# Band gap, formation energy and volume per atom of crystals that contain sulfur

The table below lists the band gap, formation energy and volume per atom of 12 crystals that contain sulfur, calculated with r2SCAN in VASP 6.6.1. The mean atomic mass needed no calculation beyond the formula.

```
crystal    structure  band gap (eV)  mean atomic mass (u)  formation energy (eV/atom)  volume per atom (Å³)
Na3TaS4        I-43m          2.544                    47                       −1.33                22.783
AlCuS2         I-42d          2.296                    39                       −0.99                18.324
CsLuSeS         P2/m          2.211                   105                       −2.01                29.705
Al2CS          I-42d          2.067                    25                       −0.76                15.173
Si2Sn2SO7         Cm          1.546                    36                       −1.96                12.760
Ag10SbPS8         Cm          1.105                    74                       −0.17                20.769
Cd4TeSeS2         P1          0.955                    90                       −0.70                28.547
GaCuHg2S4       Ama2          0.000                    83                       −0.44                22.013
V3Au2TeS6      P-62m          0.000                    72                       −0.78                17.417
Zr4SeC2S       P-6m2          0.000                    62                       −1.51                16.010
CuInS2          Aem2          0.000                    61                       −0.61                21.282
NbMoS4        Pmn2_1          0.000                    53                       −0.83                18.674
```

On the whole, the mean atomic mass tended to be higher where the volume per atom was larger. Na3TaS4 and V3Au2TeS6 went against the tendency. The volume per atom was larger for Na3TaS4 (22.783 Å³) than for V3Au2TeS6 (17.417 Å³), while the mean atomic mass of Na3TaS4 (47 u) was lower than that of V3Au2TeS6 (72 u). Another case that did not fit was AlCuS2 compared with Zr4SeC2S. With 18.324 Å³, AlCuS2 had the larger volume per atom of the two (Zr4SeC2S: 16.010 Å³). Its mean atomic mass, however, was lower, with 39 u for AlCuS2 and 62 u for Zr4SeC2S. The volume per atom ranged from 12.760 Å³ for Si2Sn2SO7 to 29.705 Å³ for CsLuSeS.